### Table of distance to the site's neighbours, change in volume per atom and maximum atomic spin moment for point defects in crystals that contain oxygen

Here we give the distance to the site's neighbours, change in volume per atom and maximum atomic spin moment of 9 point defects in crystals that contain oxygen. The values come from PBE calculations in VASP.

```
crystal     crystal structure                      defect  mean distance to neighbours (Å)  change in volume (%)  max. spin moment of an atom (μB)
Mg4SiGeO8                P3m1  Li-doped, cell of 28 atoms                            2.297                 2.259                             0.137
Li2NbCo3O8               R-3m  Cd-doped, cell of 28 atoms                            2.268                 6.580                             0.259
Mg2GeSnO6                  R3  Bi-doped, cell of 40 atoms                            2.245                 1.415                             0.162
GaInO3                    R32  Zn-doped, cell of 40 atoms                            2.177                -1.043                             0.082
LaBi2BrO4              P4/mmm                    12.5% Sn                            2.164                -0.681                             0.313
AlGaO3                    R3c  Zn-doped, cell of 40 atoms                            2.096                 0.452                             0.092
HfO2                 P4_2/nmc  Ta-doped, cell of 24 atoms                            2.015                -0.411                             0.688
WO3                 ReO3 type                     16.7% N                            1.954                 2.104                             0.481
HgWTeO6               P-42_1m   V-doped, cell of 36 atoms                            1.835                 4.293                             0.737
```

Of all crystals here, Li-doped Mg4SiGeO8 has the largest distance to the site's neighbours. Its value is 2.297 Å. The smallest distance to the site's neighbours belongs to V-doped HgWTeO6, with 1.835 Å. The maximum atomic spin moment and the distance to the site's neighbours tend to move in opposite ways. A larger maximum atomic spin moment usually comes with a smaller distance to the site's neighbours. Zn-doped AlGaO3 and Cd-doped Li2NbCo3O8 are a counterexample. With 0.259 μB against 0.092 μB, Cd-doped Li2NbCo3O8 has the larger maximum atomic spin moment. But its distance to the site's neighbours is larger: 2.268 Å, against 2.096 Å for Zn-doped AlGaO3. Compare Li-doped Mg4SiGeO8 with Zn-doped GaInO3 as well. Their maximum atomic spin moments are 0.137 μB and 0.082 μB, so the maximum atomic spin moment of Li-doped Mg4SiGeO8 is larger. Their distances to the site's neighbours are 2.297 Å and 2.177 Å. The distance to the site's neighbours of Li-doped Mg4SiGeO8 is thus larger, which again goes against the trend.